Below are the volume per atom and elastic constant C12 of 14 crystals of space group P3m1, each obtained from a PBE+D3(BJ) calculation in the unnamed code.

| crystal | volume per atom (Å³) | C12 (GPa) |
|---|---|---|
| CdPbI4 | 38.4 | 13.23 |
| Ca2BrCl3 | 28.6 | 12.25 |
| HfTeSe | 26.6 | 15.62 |
| ZrHf2Te3Se3 | 26.6 | 14.73 |
| ZrTeSe | 26.5 | 16.52 |
| Zr3HfP4I4 | 26.3 | 20.93 |
| Sc2TeSe | 23.9 | 22.65 |
| Sn3SeS5 | 23.1 | 32.09 |
| TiTeSe | 23.0 | 24.48 |
| Ge2Se3S | 21.6 | 44.83 |
| Mo4Te3Se4S | 21.0 | 36.20 |
| HfTaSeS3 | 20.6 | 29.53 |
| W2Mo2TeSe7 | 20.3 | 37.27 |
| ReWSeS3 | 18.0 | 57.22 |

In most cases, the volume per atom is smaller where the elastic constant C12 is higher. Ge2Se3S runs against this: its elastic constant C12 is higher than that of HfTaSeS3 (44.83 GPa against 29.53 GPa), yet its volume per atom is larger (21.6 Å³ against 20.6 Å³). ReWSeS3 has the highest elastic constant C12 in the table (57.22 GPa), and Ca2BrCl3 has the lowest elastic constant C12 (12.25 GPa). The 5 crystals that contain sulfur have a mean elastic constant C12 of 39.97 GPa, the others one of 19.74 GPa. TiTeSe 24.48 GPa, ZrTeSe 16.52 GPa, HfTeSe 15.62 GPa: one element replaced down the group, the elastic constant C12 down at each step.